The table below lists minimum direct gap and electron affinity for 21 sheets that contain sulfur, all calculated with HSE06@PBE in GPAW. The geometries come from an earlier relaxation with PBEsol.

```
crystal     minimum direct gap (eV)  electron affinity (eV)
MgAl2S4                        3.34                   2.843
Al8Te2Se5S                     2.47                   3.565
PbPS3                          3.16                   3.593
HgPSeS2                        2.66                   3.829
GaIn2S3                        2.96                   3.852
GaBiS3                         2.66                   3.951
SrBiS2F                        1.15                   4.154
TaHgSeS2                       2.56                   4.189
Pt2Se3S                        2.23                   4.215
PtS2                           2.86                   4.344
Zr3Se4S2                       2.28                   4.745
Zr2HfS6                        2.26                   4.816
Bi4Se5S                        1.73                   4.819
Bi4Te3S3                       1.16                   4.823
Zr2SeS3                        1.73                   4.851
BiSb3S6                        1.54                   4.901
Sn3Se4S2                       2.04                   4.959
Zr2Se3S                        1.72                   5.165
GeSnS4                         1.92                   5.286
HfSn3Se6S2                     0.96                   5.627
HfSnS4                         1.95                   5.969
```

On the whole, a crystal with a larger minimum direct gap usually has a smaller electron affinity. The tendency does not hold for Sn3Se4S2 and SrBiS2F. The minimum direct gap is 2.04 eV for Sn3Se4S2 and 1.15 eV for SrBiS2F, while the electron affinity is 4.959 eV and 4.154 eV respectively, so the electron affinity of Sn3Se4S2 is larger.

A mean minimum direct gap of 1.65 eV holds for the 5 crystals that contain bismuth, while the rest average 2.32 eV. Looking at the minimum direct gap, MgAl2S4 sits at the top with 3.34 eV, while HfSn3Se6S2 is at the bottom with 0.96 eV.